Listed below are the volume per atom and density of states near the Fermi level of 15 crystals of space group P2/m that contain niobium. The values were calculated with VASP at the PBEsol level.

<table>
<tr><th>crystal</th><th>volume per atom (Å³)</th><th>DOS within 0.2 eV of the Fermi level (states/eV per atom)</th></tr>
<tr><td>NbMo3N4</td><td>9.989</td><td>0.48</td></tr>
<tr><td>TiNb2MoN4</td><td>10.139</td><td>0.28</td></tr>
<tr><td>ZrTi2NbN4</td><td>10.225</td><td>0.41</td></tr>
<tr><td>HfNb2MoN4</td><td>10.640</td><td>0.27</td></tr>
<tr><td>TiTa2NbC4</td><td>10.736</td><td>0.34</td></tr>
<tr><td>ZrNb2MoN4</td><td>10.736</td><td>0.29</td></tr>
<tr><td>TaNbC</td><td>13.716</td><td>0.31</td></tr>
<tr><td>Ti3Nb2Ru5</td><td>14.631</td><td>0.68</td></tr>
<tr><td>TaNb4Ru5</td><td>15.465</td><td>0.66</td></tr>
<tr><td>Nb7V</td><td>16.959</td><td>1.49</td></tr>
<tr><td>SrNb2C2</td><td>17.029</td><td>0.58</td></tr>
<tr><td>TiNb3</td><td>17.183</td><td>1.54</td></tr>
<tr><td>Zr2TaNbSi4</td><td>17.741</td><td>0.58</td></tr>
<tr><td>HfNb3</td><td>18.338</td><td>1.41</td></tr>
<tr><td>ScNb3</td><td>18.341</td><td>1.33</td></tr>
</table>

A higher density of states near the Fermi level is generally accompanied by a larger volume per atom, although the trend is not strict. An exception is provided by NbMo3N4 and ZrNb2MoN4: NbMo3N4 has the higher density of states near the Fermi level (0.48 states/eV per atom against 0.29 states/eV per atom), yet its volume per atom is smaller (9.989 Å³ against 10.736 Å³). The upper end of the density of states near the Fermi level range is occupied by TiNb3 (1.54 states/eV per atom) and the lower end by HfNb2MoN4 (0.27 states/eV per atom).